Here are 7 crystals with the fcc structure. For each one the table gives the density and volume per atom. These are calculated values, from optB88-vdW runs in VASP.

| crystal | density (g/cm³) | volume per atom (Å³) |
|---|---|---|
| Pt | 20.5 | 15.77 |
| Au | 18.2 | 17.99 |
| Pb | 10.9 | 31.54 |
| Al | 2.7 | 16.68 |
| Ag | 10.2 | 17.56 |
| W | 18.5 | 16.47 |
| Ni | 9.0 | 10.81 |

There is no clear link between density and volume per atom in this table. Density is the mean atomic mass divided by the volume per atom. With mass in u and volume in Å³, multiply by 1.6605 to get g/cm³. The volume per atom ranges from 10.81 Å³ for Ni to 31.54 Å³ for Pb.